The table lists the maximum zone-centre phonon frequency without LO shift and minimum optical phonon frequency of 11 crystals that contain platinum, calculated with PBEsol in VASP.

| crystal | structure | max. phonon at Γ, no LO shift (cm⁻¹) | min. optical phonon at Γ (cm⁻¹) |
|---|---|---|---|
| LiPtSi | half-Heusler | 433 | 264.32 |
| MnPt | P4/mmm | 226 | 181.56 |
| PtRu5 | R32 | 252 | 140.45 |
| InCuPt2 | P4/mmm | 198 | 98.68 |
| Pt3Ru3W2 | P-6m2 | 234 | 94.60 |
| FeCoPt2 | Heusler | 209 | 89.09 |
| Al3CuPtRh | P4mm | 353 | 83.39 |
| AgPt | P4/nmm | 189 | 81.62 |
| Ni2Pt3 | P-3m1 | 268 | 78.03 |
| Zr2AgPt | P4/mmm | 200 | 63.93 |
| HfPtSi2 | Pmc2_1 | 363 | 25.74 |

No clear relation between the maximum zone-centre phonon frequency without LO shift and the minimum optical phonon frequency can be seen in this table. With 433 cm⁻¹, LiPtSi has the highest maximum zone-centre phonon frequency without LO shift in the table, while AgPt has the lowest, 189 cm⁻¹.